The following table summarizes the change in volume per atom and distance to the site's neighbours of 13 tellurium-doped crystals that contain selenium, as calculated with VASP 6.6.1 at the r2SCAN+D3(BJ) level.

```
crystal	crystal structure	defect	change in volume (%)	mean distance to neighbours (Å)
Ga3InSe4	P3m1	Te-doped, cell of 32 atoms	1.575	2.63
WSe2	P6_3/mmc	Te-doped, cell of 24 atoms	3.839	2.70
SnSe2	CdI2 type	Te-doped, cell of 27 atoms	1.608	2.89
InSe	P6_3/mmc	Te-doped, cell of 32 atoms	0.816	3.01
Bi4Se3	R-3m	Te-doped, cell of 28 atoms	1.283	3.05
Mo2SeS3	P-3m1	Te-doped, cell of 36 atoms	1.066	2.69
TaMoSe4	P-6m2	Te-doped, cell of 24 atoms	1.813	2.76
Ta2Se	P4/nmm	Te-doped, cell of 24 atoms	2.212	2.89
HfSnSe4	P-3m1	Te-doped, cell of 24 atoms	1.628	2.88
TiSe2	CdI2 type	Te-doped, cell of 27 atoms	3.539	2.70
HgSe	P3_221	Te-doped, cell of 24 atoms	1.718	2.68
W3MoSe8	P-6m2	Te-doped, cell of 36 atoms	1.061	2.70
W2Se3S	P-6m2	Te-doped, cell of 36 atoms	1.153	2.70
```

The smallest distance to the site's neighbours is obtained for Te-doped Ga3InSe4, with 2.63 Å, and the largest for Te-doped Bi4Se3, with 3.05 Å. When the distance to the site's neighbours is compared with the change in volume per atom, no clear pattern emerges.